Crystals that contain niobium, calculated mean nearest-neighbour distance and formation energy

For 11 crystals that contain niobium, GPAW calculations at the r2SCAN level give the mean nearest-neighbour distance and formation energy shown below. The column of mean atomic mass follows directly from each formula.

| crystal | mean nearest-neighbour distance (Å) | mean atomic mass (u) | formation energy (eV/atom) |
|---|---|---|---|
| Ti3NbSi2Ge2 (Pmmm) | 2.606 | 54.74 | -0.4419 |
| Nb3WO8 (Cmmm) | 1.988 | 49.21 | -2.5715 |
| TaNbAl6 (P4/mmm) | 2.713 | 54.47 | -0.4313 |
| Ti3Nb2Cu5 (P3m1) | 2.646 | 64.71 | 0.1729 |
| NbAl6Mo (Cmmm) | 2.689 | 43.84 | -0.3963 |
| ZrNb5CN5 (P3m1) | 2.201 | 53.15 | -1.2677 |
| Ti2NbW3N6 (P3m1) | 2.162 | 68.68 | -0.8840 |
| Nb6AlIn (Pm-3) | 2.626 | 87.40 | -0.1453 |
| Nb5As6 (P6_3/mcm) | 2.598 | 83.10 | -0.4935 |
| Nb2Cd3Sb4 (P-43m) | 2.743 | 112.23 | 0.1865 |
| LaNbPb2O6 (P4/mmm) | 2.251 | 74.22 | -2.0469 |

A higher formation energy tends to go with a larger mean nearest-neighbour distance. Compare Ti3Nb2Cu5 with TaNbAl6. With 0.1729 eV/atom, Ti3Nb2Cu5 has the higher formation energy (against -0.4313 eV/atom), yet its mean nearest-neighbour distance of 2.646 Å is smaller than the 2.713 Å of TaNbAl6. Of all entries, Nb2Cd3Sb4 has the largest mean nearest-neighbour distance (2.743 Å) and Nb3WO8 the smallest (1.988 Å).